**Calculated density of states near the Fermi level and substitution energy across point defects in crystals that contain oxygen**

Here we have 8 point defects in crystals that contain oxygen. Their density of states near the Fermi level and substitution energy were computed with LDA, using Quantum ESPRESSO.

```
crystal    crystal structure                                                               defect  DOS within 0.4 eV of the Fermi level (states/eV per atom)  substitution energy (eV)
LiInO                   Cmmm  Pb-doped, −0.8% biaxial strain in the (110) plane, cell of 24 atoms                                                       0.15                      0.37
LiInTeO                 Pmm2                                           Ga-doped, cell of 32 atoms                                                       0.21                     −0.54
TiMnIn2O6              P-6m2                                           Pb-doped, cell of 30 atoms                                                       0.22                      0.55
SrNbO3                P4/mbm                                            N-doped, cell of 30 atoms                                                       0.23                      2.51
BaNbO3              P6_3/mmc                                           La-doped, cell of 30 atoms                                                       0.23                      0.17
TiNbPb2O6             P4/mmm                                            V-doped, cell of 40 atoms                                                       0.24                      1.85
VMnO4                   Cmmm                                           Pt-doped, cell of 24 atoms                                                       0.46                      3.45
VO2                 P4_2/mnm                                           Cl-doped, cell of 24 atoms                                                       0.67                      2.65
```

For the density of states near the Fermi level, the extremes are Cl-doped VO2 (0.67 states/eV per atom) and Pb-doped LiInO (0.15 states/eV per atom). The substitution energy and the density of states near the Fermi level move in the same direction for most of these crystals, with a higher substitution energy generally meaning a higher density of states near the Fermi level. The tendency does not hold for Pb-doped TiMnIn2O6 compared with La-doped BaNbO3. Although the substitution energy of Pb-doped TiMnIn2O6 is higher, at 0.55 eV against 0.17 eV, its density of states near the Fermi level of 0.22 states/eV per atom is lower than the 0.23 states/eV per atom of La-doped BaNbO3. Taking the 3 crystals that contain indium on their own gives a mean density of states near the Fermi level of 0.19 states/eV per atom, against 0.37 states/eV per atom for the others. We treat neutral defects only, with energies given for exchange of atoms with the pure elements.